Gathered in the table are 12 crystals that contain lanthanum, together with their formation energy, mean nearest-neighbour distance and density as calculated with SevenNet 0.13.0 using SevenNet-0.

| crystal | formation energy (eV/atom) | mean nearest-neighbour distance (Å) | density (g/cm³) |
|---|---|---|---|
| LaLuO3 (P-3m1) | -3.49 | 2.33 | 8.29 |
| LaAlO3 (R-3c) | -3.34 | 2.04 | 6.37 |
| KLaZr2O6 (P4/mmm) | -3.17 | 2.25 | 5.19 |
| LaScAl2O6 (P-3m1) | -3.15 | 1.95 | 4.60 |
| LaAlO3 (R-3) | -3.10 | 2.02 | 5.58 |
| La2AlGaO6 (R-3) | -3.02 | 2.04 | 6.70 |
| LaMgScO4 (I4mm) | -2.99 | 1.99 | 5.11 |
| La4Sn3PbO4 (I4mm) | -2.21 | 2.63 | 6.82 |
| LaH3O3 (P6_3/m) | -2.00 | 1.20 | 4.32 |
| SrLaCuTeO6 (F-43m) | -1.94 | 2.16 | 6.46 |
| La2BiN (P4/nmm) | -1.29 | 2.64 | 7.40 |
| La2PdPtBi2 (R3m) | -1.02 | 3.00 | 9.76 |

Of the crystals in the table, La2PdPtBi2 has the highest density, at 9.76 g/cm³, while LaH3O3 has the lowest, at 4.32 g/cm³. The data suggest that the density is generally higher in crystals whose mean nearest-neighbour distance is larger. One departure from the trend concerns KLaZr2O6 and La2AlGaO6. Although the mean nearest-neighbour distance of KLaZr2O6 is larger, at 2.25 Å compared with 2.04 Å, its density is lower, 5.19 g/cm³ against 6.70 g/cm³.